This table gives calculated values of the densities for 9 crystals that contain iron, obtained with rev-vdW-DF2 in CP2K. The mean atomic masses are determined by the formulas, not by the calculations.

<table>
<tr><th>crystal</th><th>structure</th><th>density (g/cm³)</th><th>mean atomic mass (u)</th></tr>
<tr><td>LuFe2Si2</td><td>I4/mmm</td><td>8.0</td><td>68.57</td></tr>
<tr><td>FeAs2</td><td>Pnnm</td><td>7.4</td><td>68.56</td></tr>
<tr><td>SrFe2As2</td><td>I4/mmm</td><td>6.4</td><td>69.83</td></tr>
<tr><td>ZrFe2Si2</td><td>I4/mmm</td><td>6.3</td><td>51.82</td></tr>
<tr><td>FeAsS</td><td>P2_1/c</td><td>6.2</td><td>54.28</td></tr>
<tr><td>YFe2Si2</td><td>I4/mmm</td><td>5.8</td><td>51.35</td></tr>
<tr><td>BaFe2P2</td><td>I4/mmm</td><td>5.8</td><td>62.19</td></tr>
<tr><td>FeCoSi4</td><td>R-3m</td><td>4.9</td><td>37.85</td></tr>
<tr><td>FeO4</td><td>C2/c</td><td>3.0</td><td>23.97</td></tr>
</table>

The density is highest for LuFe2Si2 (8.0 g/cm³) and lowest for FeO4 (3.0 g/cm³). There is a general tendency for the mean atomic mass to be higher where the density is higher.

ZrFe2Si2 and BaFe2P2 run against this tendency. Although the density of ZrFe2Si2 is higher, 6.3 g/cm³ as against 5.8 g/cm³, its mean atomic mass (51.82 u) is lower than that of BaFe2P2 (62.19 u). The atoms of BaFe2P2 are heavier, yet BaFe2P2 is less dense than ZrFe2Si2. The reason is the volume per atom: 17.948 Å³ for BaFe2P2 against 13.681 Å³ for ZrFe2Si2. Density is mean atomic mass divided by volume per atom, so the extra volume more than offsets the extra mass.